**Densities across crystals that contain boron**

Ran 11 crystals that contain boron in ABINIT with PBEsol. The table lists the resulting densities. Mean atomic mass here is a formula value, not an output of the runs.

| crystal | structure | mean atomic mass (u) | density (g/cm³) |
|---|---|---|---|
| LiBC | P6_3/mmc | 9.9 | 2.2 |
| ZrB12 | Fm-3m | 17.0 | 3.7 |
| BPO4 | I-4 | 17.6 | 2.8 |
| GaInB2N4 | P3m1 | 32.8 | 5.8 |
| AlB3As2P2 | R3m | 33.9 | 3.9 |
| InBPN | P3m1 | 42.7 | 5.2 |
| Al3BAs4 | R3m | 48.9 | 4.0 |
| GaBAs2 | P-4m2 | 57.6 | 5.4 |
| AlBSbAs | P3m1 | 58.6 | 4.8 |
| LuB2 | P6/mmm | 65.5 | 10.0 |
| In2BSb3 | I-4m2 | 101.0 | 5.9 |

For density, LuB2 is at the top with 10.0 g/cm³ and LiBC at the bottom with 2.2 g/cm³. Density and mean atomic mass tend to rise together here. There are exceptions. Not all pairs follow. For GaInB2N4, density is 5.8 g/cm³ and mean atomic mass is 32.8 u. For Al3BAs4, density is 4.0 g/cm³ and mean atomic mass is 48.9 u. So the higher density comes with the lower mean atomic mass here. Volume per atom: 20.5 Å³ for Al3BAs4, 9.4 Å³ for GaInB2N4. Density is mean atomic mass over volume per atom. So Al3BAs4 is less dense than GaInB2N4, although its atoms are heavier. Close in density, not in mean atomic mass. GaInB2N4: 5.8 g/cm³ and 32.8 u. In2BSb3: 5.9 g/cm³ and 101.0 u.

The calculations say nothing about whether each crystal can be made. Some of them exist only on paper.